Minimum optical phonon frequency, volume per atom and maximum zone-centre phonon frequency without LO shift of crystals that contain nitrogen

We calculated minimum optical phonon frequency, volume per atom and maximum zone-centre phonon frequency without LO shift for 8 crystals that contain nitrogen with SevenNet-0, using SevenNet 0.13.0. The table gives the results.

```
crystal	min. optical phonon at Γ (cm⁻¹)	volume per atom (Å³)	max. phonon at Γ, no LO shift (cm⁻¹)
Hf2Si3N5 (I4/mmm)	-431.6	10.01	1104.72
AlB3As2N2 (P3m1)	81.5	11.11	931.01
ZrHf2Nb2N5 (Immm)	-159.9	11.65	521.69
Zr3HfN4 (Cmmm)	81.5	12.15	481.86
HfZnN2 (P3m1)	81.3	12.31	627.38
WMoSiN (Pmm2)	86.1	13.21	415.77
Nb6CN2 (P-31m)	117.6	14.02	543.56
GaIn2As2N (Imm2)	42.6	22.45	381.66
```

GaIn2As2N has the largest volume per atom in the table, 22.45 Å³. The smallest volume per atom, 10.01 Å³, belongs to Hf2Si3N5. The maximum zone-centre phonon frequency without LO shift and the volume per atom largely run against each other: a higher maximum zone-centre phonon frequency without LO shift usually comes with a smaller volume per atom. An exception: the maximum zone-centre phonon frequency without LO shift of HfZnN2 is higher than that of ZrHf2Nb2N5 (627.38 cm⁻¹ against 521.69 cm⁻¹), whereas its volume per atom is larger (12.31 Å³ against 11.65 Å³). The 4 crystals that contain hafnium have a mean volume per atom of 11.53 Å³, the others one of 15.20 Å³.

Negative frequencies in the table denote imaginary modes, so the structure is not stable in this form.